The following values of the band gaps refer to 9 crystals of space group P6_3mc and were obtained from LDA calculations performed with FLEUR. The structural parameters on which these values rest were obtained in an earlier relaxation with PBEsol. While the other quantities are calculated, the mean atomic mass is fixed by the chemical formula.

```
crystal  mean atomic mass (u)  band gap (eV)
GeSiC2                   31.2            2.3
ZnS                      48.7            2.0
SiSnC2                   42.7            1.6
ZnSe                     72.2            1.1
ZnTe                     96.5            1.1
K2NaP                    33.0            0.2
NdAuSn                  153.3            0.0
ScAuGe                  104.9            0.0
LiGaGe                   49.8            0.0
```

For most pairs of crystals in the table, the one with the larger band gap has the lower mean atomic mass. One departure from this pattern concerns ZnS and K2NaP. The band gap of ZnS is larger (2.0 eV against 0.2 eV), while its mean atomic mass is higher (48.7 u against 33.0 u). The same departure is seen for ZnTe relative to LiGaGe: with 1.1 eV against 0.0 eV, ZnTe has the larger band gap, and yet its mean atomic mass (96.5 u) is higher than that of LiGaGe (49.8 u).